## Log entry: maximum atomic spin moment, maximum gap near the Fermi level and substitution energy of cadmium-doped crystals

The numbers in this table are calculated, not measured: maximum atomic spin moment, maximum gap near the Fermi level and substitution energy for 13 cadmium-doped crystals, from r2SCAN runs in VASP.

| crystal | crystal structure | defect | max. spin moment of an atom (μB) | max. gap near the Fermi level (eV) | substitution energy (eV) |
|---|---|---|---|---|---|
| ScSbO4 | I-4 | Cd-doped, cell of 48 atoms | 0.2 | 3.6 | 8.9 |
| ZrO2 | P4_2/nmc | Cd-doped, cell of 48 atoms | 0.2 | 4.3 | 11.7 |
| AlIn3O6 | R3 | Cd-doped, cell of 40 atoms | 0.1 | 2.3 | 3.2 |
| Sc2Si2O7 | Fd-3m | Cd-doped, cell of 44 atoms | 0.1 | 4.2 | 8.4 |
| YCuO2 | R-3m | Cd-doped, cell of 28 atoms | 0.2 | 1.4 | 1.1 |
| Ga2Se3 | Cc | Cd-doped, cell of 50 atoms | 0.3 | 1.4 | 1.0 |
| MgGaInO4 | R3m | Cd-doped, cell of 28 atoms | 0.2 | 2.2 | 3.2 |
| NaBiF4 | R-3m | Cd-doped, cell of 24 atoms | 0.1 | 5.1 | 2.3 |
| SiO2 | P3_221 | Cd-doped, cell of 54 atoms | 0.4 | 5.1 | 11.5 |
| GaAl3N4 | Pm | Cd-doped, cell of 32 atoms | 0.4 | 3.2 | 6.2 |
| ScAl2GaN4 | Pm | Cd-doped, cell of 32 atoms | 0.1 | 3.2 | 4.1 |
| AlGa2InO6 | R3 | Cd-doped, cell of 40 atoms | 0.1 | 2.7 | 7.6 |
| Ca2SnO4 | Pbam | Cd-doped, cell of 28 atoms | 0.3 | 2.5 | 5.3 |

Cd-doped ZrO2 comes out with the highest substitution energy, 11.7 eV. The lowest substitution energy belongs to Cd-doped Ga2Se3, at 1.0 eV. There is a general tendency for a higher substitution energy to come with a larger maximum gap near the Fermi level.

Cd-doped AlGa2InO6 and Cd-doped NaBiF4 don't fit this. The substitution energy of Cd-doped AlGa2InO6 is higher (7.6 eV vs. 2.3 eV), but its maximum gap near the Fermi level of 2.7 eV is smaller than the 5.1 eV of Cd-doped NaBiF4. Splitting the table: the 9 crystals that contain oxygen average 6.8 eV in substitution energy, the rest 3.4 eV. The defect energies listed are for neutral defects, with the pure elements as the source and sink of atoms.